Using PBE in VASP, we obtained the mean nearest-neighbour distance, formation energy and density of 10 crystals that contain tungsten. The table shows them. Unlike the other columns, the mean atomic mass needs no calculation. The formula gives it.

| crystal | mean atomic mass (u) | mean nearest-neighbour distance (Å) | formation energy (eV/atom) | density (g/cm³) |
|---|---|---|---|---|
| TiWO5 (Pmn2_1) | 45 | 1.817 | -2.4621 | 5.46 |
| WMoO6 (P4/nmm) | 47 | 1.823 | -2.0588 | 5.39 |
| Li2TiWO6 (Pmm2) | 34 | 1.841 | -2.3867 | 4.70 |
| TiWO4 (P2_1/c) | 49 | 1.990 | -2.4101 | 7.34 |
| Ti2Ta4WC7 (Cm) | 78 | 2.179 | -0.6476 | 11.89 |
| HfW5N6 (P-31m) | 98 | 2.202 | -0.3993 | 15.61 |
| Li6WGeS8 (P-42m) | 35 | 2.313 | -0.9051 | 2.10 |
| Sr2CoWS6 (Fm-3m) | 61 | 2.530 | -0.8393 | 4.87 |
| TiNi4W (C2/m) | 78 | 2.557 | -0.2591 | 10.40 |
| NbW6 (Fmmm) | 171 | 2.752 | -0.0270 | 17.32 |

The mean nearest-neighbour distance is largest for NbW6, at 2.752 Å, and smallest for TiWO5, at 1.817 Å. The mean nearest-neighbour distance largely follows the formation energy. Crystals with a higher formation energy mostly show a larger mean nearest-neighbour distance. Compare WMoO6 with TiWO4. The formation energy of WMoO6 is higher, at -2.0588 eV/atom against -2.4101 eV/atom. But its mean nearest-neighbour distance is smaller, at 1.823 Å against 1.990 Å.